### Crystals that contain tellurium, calculated band gap and maximum zone-centre phonon frequency without LO shift

The table below holds band gap and maximum zone-centre phonon frequency without LO shift for 6 crystals that contain tellurium. All values were calculated with vdW-DF-cx using VASP.

| crystal | structure | band gap (eV) | max. phonon at Γ, no LO shift (cm⁻¹) |
|---|---|---|---|
| MoTeS | R3m | 0.428 | 408.3 |
| MgTe | wurtzite | 2.483 | 262.1 |
| InTe | rock salt | 0.000 | 91.2 |
| HgTe | zinc blende | 0.000 | 108.0 |
| NiTe | NiAs type | 0.000 | 210.2 |
| Zn2TeS | R3m | 0.274 | 293.8 |

Crystals with a larger band gap mostly have a higher maximum zone-centre phonon frequency without LO shift as well. MgTe vs MoTeS: the band gap of MgTe is larger (2.483 eV vs 0.428 eV), its maximum zone-centre phonon frequency without LO shift lower (262.1 cm⁻¹ vs 408.3 cm⁻¹). Contrary to the trend. MoTeS has the highest maximum zone-centre phonon frequency without LO shift in the table, 408.3 cm⁻¹. InTe has the lowest, 91.2 cm⁻¹.